Below are the density of states near the Fermi level and defect formation energy of 11 hydrogen interstitials. All values were calculated at the PBE level with VASP.

\begin{tabular}{lrrrr}
\hline
crystal & crystal structure & defect & DOS within 0.4 eV of the Fermi level (states/eV per atom) & defect formation energy (eV) \\
\hline
HfTiC2 & R-3m & H interstitial, cell of 29 atoms & 0.16 & 0.648 \\
TiSi & Pnma & H interstitial, cell of 33 atoms & 0.41 & 0.221 \\
Pt & fcc & H interstitial, cell of 28 atoms & 1.42 & 0.633 \\
HfWCN & P3m1 & H interstitial, cell of 37 atoms & 0.34 & -0.261 \\
Ti2N & I4\_1/amd & H interstitial, cell of 31 atoms & 0.50 & -0.577 \\
W2B & I4/mcm & H interstitial, −2\% biaxial strain in the (001) plane, cell of 25 atoms & 0.52 & 0.899 \\
LaC2 & I4/mmm & H interstitial, cell of 25 atoms & 0.33 & 0.382 \\
Ti & hcp & H interstitial, cell of 37 atoms & 1.24 & -0.410 \\
Zn2Pt & antifluorite & H interstitial, cell of 25 atoms & 0.31 & 0.560 \\
Fe2O3 & R-3c & H interstitial, cell of 41 atoms & 0.72 & 0.813 \\
TaW3Si8 & C2/m & H interstitial, cell of 37 atoms & 0.19 & 0.868 \\
\hline
\end{tabular}

Within this table, knowing the defect formation energy of a crystal tells one little about its density of states near the Fermi level. The highest density of states near the Fermi level in the table belongs to the H interstitial in Pt (1.42 states/eV per atom), and the lowest to the H interstitial in HfTiC2 (0.16 states/eV per atom). Averaged over the 3 crystals that contain carbon, the density of states near the Fermi level is 0.28 states/eV per atom. For the rest of the table the mean is 0.66 states/eV per atom. These are neutral defects. Their energies correspond to atoms being exchanged with the pure elements.